### Values of elastic constant C12 and minimum direct gap calculated for crystals with the cubic perovskite structure that contain oxygen

The elastic constant C12 and minimum direct gap reported here for 10 crystals with the cubic perovskite structure that contain oxygen are calculated values. They were obtained with SIESTA, using LDA.

| crystal | C12 (GPa) | minimum direct gap (eV) |
|---|---|---|
| KTaO3 | 82.0 | 2.7 |
| PbTiO3 | 136.2 | 1.5 |
| LiTaO3 | 77.9 | 3.0 |
| BaSiO3 | 156.2 | 1.8 |
| BaTiO3 | 117.6 | 1.9 |
| SrTiO3 | 111.3 | 2.2 |
| SrHfO3 | 80.7 | 3.9 |
| TaAgO3 | 119.8 | 2.1 |
| NaTaO3 | 78.3 | 3.0 |
| BaSnO3 | 85.0 | 1.1 |

The elastic constant C12 ranges from 77.9 GPa for LiTaO3 to 156.2 GPa for BaSiO3. Where the minimum direct gap is larger, the elastic constant C12 is mostly lower. An exception to this trend is TaAgO3: its minimum direct gap is larger than that of BaSnO3 (2.1 eV vs 1.1 eV), yet its elastic constant C12 is higher (119.8 GPa vs 85.0 GPa).